Results for crystals that contain rubidium: band gaps

The table covers 12 crystals that contain rubidium. Their band gaps were obtained from calculations with HSE06@PBE in GPAW 26.7.0. The structures used here come from an earlier relaxation with PBEsol. The column for mean atomic mass is derived from the formula alone.

```
crystal               mean atomic mass (u)  band gap (eV)
CsRbClF (P4/mmm)                        68          6.166
Rb2NaInF6 (Fm-3m)                       42          7.730
Rb2Ge2I3Br3 (Cm)                        94          0.785
Rb3Sb (Fm-3m)                           95          1.186
CsRbCa2Cl6 (P4/mmm)                     51          6.593
Rb3As5O9 (P31m)                         46          4.162
RbYTeO (Pmm2)                           79          0.861
CsRbO (half-Heusler)                    78          3.084
Rb3NaF4 (Pm-3m)                         44          7.149
Cs3RbBa4I12 (Pm)                       128          4.600
Rb4PdPtC4 (C2/m)                        69          2.208
RbInBr4 (P2_1/c)                        87          2.957
```

Of all entries, the band gap is largest for Rb2NaInF6, at 7.730 eV, and smallest for Rb2Ge2I3Br3, at 0.785 eV. A larger band gap mostly goes with a lower mean atomic mass.

Compare Cs3RbBa4I12 and RbYTeO: band gap 4.600 eV and 0.861 eV, mean atomic mass 128 u and 79 u. Despite the larger band gap, Cs3RbBa4I12 has the higher mean atomic mass. The mean band gap is 7.015 eV for the 3 crystals that contain fluorine and 2.937 eV for all others.

Synthesisability is outside the scope of these calculations, and some entries are hypothetical.